For 11 crystals of three elements, we calculated the band gaps with PBE+D3(BJ), using PySCF, and the results are collected in the table below. Before these calculations, the structures had been relaxed with PBEsol. The mean atomic mass listed here is fixed by the formula and is therefore not an outcome of the calculations.

```
crystal             band gap (eV)  mean atomic mass (u)
Cs2IBr (Pmmm)               3.850                   118
Li4SeS (R-3m)               3.390                    23
Ba2SeS (P4/mmm)             2.049                    96
BaSeS (Cc)                  0.889                    83
Si3SnC4 (P3m1)              1.087                    31
Al2AsP (R3m)                1.416                    40
CsPbBr3 (Amm2)              1.859                   116
KPbBr3 (Amm2)               2.227                    97
GaAlP2 (P-4m2)              1.624                    40
CsPbI3 (Amm2)               1.273                   144
CsHgBr3 (P6_3/mmc)          1.676                   115
```

The data give no clear sign that the mean atomic mass depends on the band gap in this set. The largest band gap in the table belongs to Cs2IBr (3.850 eV), and the smallest belongs to BaSeS (0.889 eV).